We used the unnamed code with r2SCAN to calculate the transverse speed of sound, Young's modulus, effective electron mass and effective hole mass of 7 crystals that contain silicon. The table shows what came out.

| crystal | structure | transverse speed of sound (km/s) | Young's modulus (GPa) | electron mass (mₑ) | hole mass (mₑ) |
|---|---|---|---|---|---|
| SiC | zinc blende | 7.94 | 469.6 | 0.29 | 0.5 |
| SiGeO4 | Cmmm | 5.85 | 451.9 | 0.37 | 1.3 |
| HfSiGeSnO8 | Cmm2 | 4.31 | 331.2 | 0.36 | 1.6 |
| Si9Ge2Sn | P31m | 4.29 | 148.2 | 0.28 | 0.2 |
| Si9GeSn2 | P31m | 4.04 | 137.7 | 0.29 | 0.2 |
| LuNbSiGeO8 | I-4m2 | 3.99 | 253.7 | 2.58 | 3.8 |
| CdSiAs2 | I-42d | 2.63 | 89.1 | 0.08 | 0.2 |

When we compare the transverse speed of sound with the Young's modulus, we see that a higher transverse speed of sound usually comes with a higher Young's modulus. Si9Ge2Sn and LuNbSiGeO8 depart from this pattern. The transverse speed of sound is higher for Si9Ge2Sn (4.29 km/s) than for LuNbSiGeO8 (3.99 km/s), yet the Young's modulus of Si9Ge2Sn, at 148.2 GPa, is lower than the 253.7 GPa found for LuNbSiGeO8. Looking at the transverse speed of sound, the two ends are SiC (7.94 km/s) and CdSiAs2 (2.63 km/s).